# Crystals of space group P2/m that contain germanium: band gaps

The band gaps given here for 8 crystals of space group P2/m that contain germanium are calculated values (PBE, Quantum ESPRESSO). Atomic positions and cell parameters were taken from earlier relaxations with PBEsol. Values of the mean atomic mass were obtained from the formula, not from the calculations. These results do not show that every listed crystal can be prepared. Some of the structures are hypothetical.

| crystal | band gap (eV) | mean atomic mass (u) |
|---|---|---|
| Ti4Si3Ge | 0.0 | 43.5 |
| Ge8Se5S3 | 0.0 | 67.0 |
| SiGeSn2O8 | 1.5 | 38.8 |
| La2Mn3Ir3Ge4 | 0.0 | 109.2 |
| HfSiGe2O8 | 2.0 | 40.0 |
| SiGe2SnO8 | 1.8 | 35.0 |
| ZrSiGe2O8 | 1.7 | 32.7 |
| ZrHfTi2Ge4 | 0.0 | 82.0 |

For most pairs of crystals in the table, the one with the higher mean atomic mass has the smaller band gap. Although the mean atomic mass of HfSiGe2O8 (40.0 u) is higher than that of ZrSiGe2O8 (32.7 u), the band gap of HfSiGe2O8 (2.0 eV) is larger than that of ZrSiGe2O8 (1.7 eV). The 4 crystals that contain oxygen have a mean band gap of 1.8 eV, compared with 0.0 eV for the others.